Below are 13 crystals of four elements. For each one, VASP 6.6.1 calculations at the PBEsol level give the bulk modulus, elastic constant C44 and elastic constant C11 shown.

\begin{tabular}{lrrr}
\hline
crystal & bulk modulus (GPa) & C44 (GPa) & C11 (GPa) \\
\hline
Mg2HgTe2Se (I-4m2) & 41.03 & 19 & 65.6 \\
Mg2HgSe2S (I-4m2) & 51.65 & 23 & 79.5 \\
Cu2ZnSnSe4 (I-42m) & 65.97 & 35 & 85.8 \\
Zn2InCuS4 (I-42m) & 77.43 & 44 & 101.7 \\
Al4GaSb2As3 (R3m) & 61.69 & 29 & 109.9 \\
MgPbSeS (P4/mmm) & 60.61 & 23 & 110.0 \\
In4AsPN2 (P-42m) & 86.83 & 38 & 119.5 \\
Al2Ga2InP5 (R3m) & 81.13 & 39 & 147.7 \\
NaLaSn2O6 (P4/mmm) & 159.32 & 63 & 300.9 \\
Sc2InBiN4 (P4/mmm) & 168.95 & 84 & 320.5 \\
Lu2ScAlO6 (R3) & 178.59 & 85 & 323.0 \\
SrCaMn2O6 (Fm-3m) & 190.82 & 112 & 334.8 \\
CsKNb2O6 (P4/mmm) & 184.94 & 100 & 339.8 \\
\hline
\end{tabular}

The elastic constant C11 is highest for CsKNb2O6, at 339.8 GPa, and lowest for Mg2HgTe2Se, at 65.6 GPa. In general, a higher elastic constant C11 goes with a higher bulk modulus in this table. MgPbSeS does not fit this tendency: its elastic constant C11 is higher than that of Cu2ZnSnSe4 (110.0 GPa against 85.8 GPa), yet its bulk modulus is lower, 60.61 GPa against 65.97 GPa. If you average the elastic constant C11 over the 4 crystals that contain oxygen, you get 324.6 GPa. For the remaining crystals you get 126.7 GPa.